Density of states near the Fermi level, longitudinal speed of sound, elastic constant C11 and Fermi velocity for a set of crystals of two elements

This table gives calculated values of density of states near the Fermi level, longitudinal speed of sound, elastic constant C11 and Fermi velocity for 18 crystals of two elements. The calculations were done with PBEsol in VASP 6.6.1.

| crystal | structure | DOS within 0.2 eV of the Fermi level (states/eV per atom) | longitudinal speed of sound (km/s) | C11 (GPa) | mean Fermi velocity (×10⁵ m/s) |
|---|---|---|---|---|---|
| VPd | P4/mmm | 0.926 | 6.17 | 438.54 | 3.85 |
| WC | zinc blende | 0.488 | 4.95 | 339.94 | 4.67 |
| ZrSb | rock salt | 0.638 | 4.60 | 255.21 | 6.05 |
| TaB2 | P6/mmm | 0.336 | 6.98 | 630.21 | 8.79 |
| Re2Si | I4/mmm | 0.406 | 5.79 | 555.96 | 6.51 |
| CuAg | P3m1 | 0.287 | 4.34 | 196.30 | 11.21 |
| VC | rock salt | 0.550 | 10.34 | 701.74 | 4.75 |
| ZrGe | rock salt | 0.250 | 5.23 | 289.45 | 4.68 |
| ZnAu3 | Cu3Au type | 0.320 | 3.35 | 176.76 | 9.73 |
| MoSb | WC type | 0.478 | 5.29 | 204.84 | 5.31 |
| NbZn | P4/mmm | 0.477 | 5.49 | 254.30 | 6.07 |
| CrIr | P4/mmm | 0.933 | 6.13 | 703.95 | 4.25 |
| Mg2Cu | antifluorite | 0.456 | 4.65 | 79.52 | 9.72 |
| LaS | rock salt | 0.547 | 5.05 | 221.81 | 7.22 |
| TaW | CsCl type | 0.684 | 4.50 | 391.33 | 7.14 |
| In2Cu | antifluorite | 0.337 | 3.78 | 111.97 | 12.74 |
| VRh | P4/mmm | 1.076 | 6.45 | 460.80 | 4.46 |
| NbRh3 | Cu3Au type | 0.550 | 6.56 | 447.06 | 5.36 |

The elastic constant C11 and the longitudinal speed of sound tend to rise together in this table, although not without exception. Compared with MoSb, TaW has the higher elastic constant C11 (391.33 GPa against 204.84 GPa), yet its longitudinal speed of sound of 4.50 km/s is lower than the 5.29 km/s of MoSb. Comparing WC with NbZn gives another counter-example. Of the two, WC has the higher elastic constant C11, 339.94 GPa rather than 254.30 GPa, and yet the longitudinal speed of sound of WC, 4.95 km/s, is lower than the 5.49 km/s found for NbZn. Compare VC with CrIr. Their elastic constant C11 is almost identical, at 701.74 GPa and 703.95 GPa, yet the longitudinal speed of sound is 10.34 km/s for VC and 6.13 km/s for CrIr. The highest longitudinal speed of sound in this table is that of VC, 10.34 km/s, while the lowest is that of ZnAu3, 3.35 km/s.